I've put the mean nearest-neighbour distance and effective electron mass of 10 crystals of space group P3m1 into the table below. The figures come from PBEsol calculations run in the unnamed plane-wave code. The mean atomic mass isn't a calculated result, of course: it follows directly from the formula.

```
crystal     mean nearest-neighbour distance (Å)  electron mass (mₑ)  mean atomic mass (u)
LaY2GaO6                                  2.209                 0.6                 48.24
LaY2AlO6                                  2.177                 0.6                 43.97
AlInP2                                    2.412                 0.4                 50.94
SiSn2CO8                                  1.558                 0.4                 33.79
KLuCdH6                                   2.043                 0.4                 36.95
ZrSiC2                                    1.979                 0.7                 35.83
LaY2ScO6                                  2.241                 1.3                 45.77
Sc4InBAs6                                 2.504                 0.7                 62.92
Ti2SiPbO8                                 1.740                 0.8                 38.25
ScAlIn4As6                                2.585                 0.1                 81.73
```

Comparing mean nearest-neighbour distance with effective electron mass across these crystals, I find no recognisable pattern. LaY2ScO6 has the largest effective electron mass in the table, at 1.3 mₑ, and ScAlIn4As6 the smallest, at 0.1 mₑ. If you take the 3 crystals that contain yttrium, their mean effective electron mass comes to 0.8 mₑ, against 0.5 mₑ for the remainder.